Using HSE06 in VASP, the effective electron mass, mean nearest-neighbour distance, band gap and formation energy were calculated for 11 crystals of four elements, and the results are tabulated below.

| crystal | structure | electron mass (mₑ) | mean nearest-neighbour distance (Å) | band gap (eV) | formation energy (eV/atom) |
|---|---|---|---|---|---|
| MgZrInIr | F-43m | 0.9 | 2.849 | 1.13 | -0.644 |
| MgZrAlIr | F-43m | 1.1 | 2.773 | 1.46 | -0.806 |
| Cd2CuAg3I8 | C2 | 0.3 | 2.768 | 2.80 | -0.617 |
| Cd2SnPbP4 | I-4 | 0.1 | 2.545 | 0.64 | -0.046 |
| Be2SiSnSb4 | I-4 | 0.2 | 2.507 | 0.54 | -0.002 |
| ScInAg2S4 | P222_1 | 0.3 | 2.486 | 2.43 | -0.911 |
| ZnIn2SeS3 | Cm | 0.2 | 2.414 | 2.26 | -0.740 |
| Mg2InCuS4 | I-42m | 0.2 | 2.400 | 2.49 | -1.079 |
| CuAgSb2S4 | Pmn2_1 | 0.4 | 2.396 | 1.72 | -0.255 |
| AlAuSeS | I2_12_12_1 | 0.2 | 2.360 | 1.65 | -0.645 |
| LaYAl2O6 | P4/mmm | 0.5 | 2.006 | 4.62 | -3.445 |

On the whole, the formation energy falls as the band gap rises. Cd2CuAg3I8 and MgZrAlIr run against this: Cd2CuAg3I8 has the larger band gap (2.80 eV against 1.46 eV), yet its formation energy is higher, -0.617 eV/atom against -0.806 eV/atom. The largest band gap belongs to LaYAl2O6 and the smallest band gap to Be2SiSnSb4.

Whether each of these crystals can actually be made is not settled by such calculations. Some are known only on paper.